### Maximum shift of a host atom and outward shift of the neighbours of point defects in crystals that contain hafnium

The table below has 18 point defects in crystals that contain hafnium in it. The columns are maximum shift of a host atom and outward shift of the neighbours. None of it is measured. It all comes from PET-OMat-S+D3(BJ) runs in UPET 0.3.1.

```
crystal     crystal structure                                                                  defect  max. shift of a host atom (Å)  mean outward shift of neighbours (Å)
Hf3SeS5                    Cm                     Hf vacancy (next to 5 S and 1 Se), cell of 26 atoms                          0.611                                   0.1
ZrHf3Se8                 P2/m                              Hf vacancy (site 3 of 3), cell of 23 atoms                          0.104                                   0.0
HfO2                   P2_1/c                               O vacancy (4-fold site), cell of 23 atoms                          0.060                                   0.0
Hf2TiS6                  C2/m                                     Ti-on-Hf antisite, cell of 27 atoms                          0.088                                  -0.1
Hf2SeS3                  P3m1                               S vacancy (site 3 of 3), cell of 23 atoms                          0.059                                   0.1
Rb2Hf2O5               P4/mmm                             Rb vacancy (20-fold site), cell of 35 atoms                          0.088                                   0.0
Hf5Se3S7                 P3m1                              Hf vacancy (site 2 of 5), cell of 44 atoms                          0.959                                  -0.2
HfTiSeS3                 P3m1                                            Se vacancy, cell of 23 atoms                          0.036                                   0.0
ZrHf3O8                 I-42m                              Hf vacancy (site 2 of 2), cell of 23 atoms                          0.213                                   0.2
ZrHfO4                 I4_1/a                                     Zr-on-Hf antisite, cell of 24 atoms                          0.015                                   0.0
SrHfCu10               P6/mmm                              Cu vacancy (site 2 of 3), cell of 35 atoms                          0.150                                   0.0
ZrHfSeS3                   Pm                        Se-on-S antisite (site 3 of 3), cell of 24 atoms                          0.034                                   0.0
ZrHf2Se6                P-3m1                                            Zr vacancy, cell of 35 atoms                          0.080                                  -0.1
ZrHf2Se2S4               C2/m                                      S-on-Se antisite, cell of 27 atoms                          0.039                                   0.0
HfVO4                    P2_1                               O vacancy (site 4 of 4), cell of 23 atoms                          0.280                                   0.2
HfSnSe4                 P-3m1                                            Hf vacancy, cell of 23 atoms                          0.084                                  -0.1
MgHfTa2O8                  C2                       Mg-on-Ta antisite (site 1 of 2), cell of 24 atoms                          0.214                                   0.2
ZrHfSe3S                 P3m1  S vacancy, +0.75% biaxial strain in the (0001) plane, cell of 23 atoms                          0.086                                   0.1
```

In this set of crystals, the maximum shift of a host atom and the outward shift of the neighbours don't show a clear connection. Which crystal has the largest maximum shift of a host atom? That's the Hf vacancy in Hf5Se3S7, at 0.959 Å. The smallest belongs to the Zr-on-Hf antisite in ZrHfO4, at 0.015 Å.